Crystals that contain platinum and their calculated volume per atom, formation energy and density of states near the Fermi level

Using VASP with PBE, the volume per atom, formation energy and density of states near the Fermi level were calculated for 9 crystals that contain platinum, and the results are collected below. A slight overestimate of volume is typical of PBE, and the densities are accordingly somewhat lower than measured.

| crystal | volume per atom (Å³) | formation energy (eV/atom) | DOS within 0.2 eV of the Fermi level (states/eV per atom) |
|---|---|---|---|
| Cd3Pt3SnSb (Pm) | 21.4 | -0.276 | 0.3 |
| MnPtO4 (Cmmm) | 10.4 | -1.072 | 0.3 |
| PtSi (zinc blende) | 20.0 | -0.404 | 0.4 |
| Pt2B (P6_3/mmc) | 13.0 | -0.182 | 0.6 |
| MnGaPt (P6_3/mmc) | 15.1 | -0.451 | 0.6 |
| MnFe2Pt3 (P2/m) | 14.3 | -0.261 | 0.6 |
| ZnInPt6 (P4/mmm) | 15.9 | -0.325 | 0.9 |
| Zr6Ga2Pt (P-62m) | 20.7 | -0.560 | 1.1 |
| Pt7Sb (Fm-3m) | 16.3 | -0.102 | 1.1 |

Of all entries, the volume per atom is largest for Cd3Pt3SnSb, at 21.4 Å³, and smallest for MnPtO4, at 10.4 Å³. The volume per atom and the density of states near the Fermi level of these crystals do not appear to be related in any systematic way. The 3 crystals that contain manganese have a mean volume per atom of 13.3 Å³, compared with 17.9 Å³ for the rest.